Table of band gaps for crystals of space group R-3

The table lists the band gaps of 10 crystals of space group R-3, as calculated with revTPSS in VASP. All structures had been relaxed beforehand, with PBEsol. The mean atomic mass column is obtained from the formula alone, not from the calculations.

```
crystal    mean atomic mass (u)  band gap (eV)
NbVIn2O6                     47           0.00
Li8HfO6                      22           5.56
Co6Ir                        78           0.00
Li8GeO6                      15           4.39
LaCd2SbO6                    58           1.97
Li8PbO6                      24           2.69
Li2TaNbO6                    38           2.88
Li8SnO6                      18           4.19
WMo6                        109           0.00
InBiO3                       74           1.66
```

The band gap decreases at every step down the group in the series Li8GeO6 4.39 eV, Li8SnO6 4.19 eV, Li8PbO6 2.69 eV. When the crystals are compared by mean atomic mass, those with the higher values are mostly found to have a smaller band gap. InBiO3 and NbVIn2O6 go against this. Although the mean atomic mass of InBiO3 (74 u) is higher than that of NbVIn2O6 (47 u), a larger band gap is obtained for InBiO3: 1.66 eV against 0.00 eV.